Here we have calculated the minimum direct gap and ionisation energy for 12 films with (11-20) faces, using RPBE as the method and SIESTA 5.4.2 as the program, and collected the results in a table. It is important to know that the atomic positions and cell shapes came from an earlier relaxation with PBE.

\begin{tabular}{lrrrr}
\hline
crystal & crystal structure & film & minimum direct gap (eV) & ionisation energy (eV) \\
\hline
AlGaPN(11-20) & P3m1 & 10.6 Å & 0.524 & 4.84 \\
AlAs(11-20) & wurtzite & 16.2 Å & 1.787 & 5.15 \\
AlIn4As5(11-20) & R3m & 4.3 Å & 1.941 & 5.03 \\
GaAs(11-20) & wurtzite & 12.2 Å & 1.208 & 4.83 \\
Cd5Se4S(11-20) & R3m & 4.3 Å & 2.250 & 5.77 \\
ZnS(11-20) & P6\_3mc & 9.6 Å & 2.943 & 6.14 \\
Zn5Se2S3(11-20) & R3m & 7.9 Å & 2.731 & 6.02 \\
MgZn4Te5(11-20) & R3m & 4.4 Å & 2.837 & 5.45 \\
TiSiC2(11-20) & P6\_3mc & 6.4 Å & 0.963 & 3.74 \\
GaAlP2(11-20) & R3m & 5.8 Å & 0.561 & 5.40 \\
In5As2P2N(11-20) & R3m & 8.3 Å & 0.858 & 4.94 \\
Ga2AsP(11-20) & R3m & 8.0 Å & 1.774 & 4.97 \\
\hline
\end{tabular}

If we sort the table by ionisation energy, ZnS(11-20) comes out on top with 6.14 eV, and TiSiC2(11-20) sits at the bottom with 3.74 eV. There is a clear trend between the minimum direct gap and the ionisation energy. On the whole, the crystals with a larger minimum direct gap also show a higher ionisation energy. We should not expect the rule to hold for every pair. For GaAs(11-20) and GaAlP2(11-20), the minimum direct gap values are 1.208 eV and 0.561 eV, so GaAs(11-20) has the larger one, but the ionisation energy values are 4.83 eV and 5.40 eV, and the ionisation energy of GaAs(11-20) is lower. We see the same kind of exception when we compare TiSiC2(11-20) with AlGaPN(11-20). The minimum direct gap of TiSiC2(11-20) is larger, 0.963 eV rather than 0.524 eV, but its ionisation energy is lower, with 3.74 eV for TiSiC2(11-20) and 4.84 eV for AlGaPN(11-20). If we separate the crystals that contain sulfur from the others, we find a mean ionisation energy of 5.98 eV for these 3 and 4.93 eV for the remaining ones.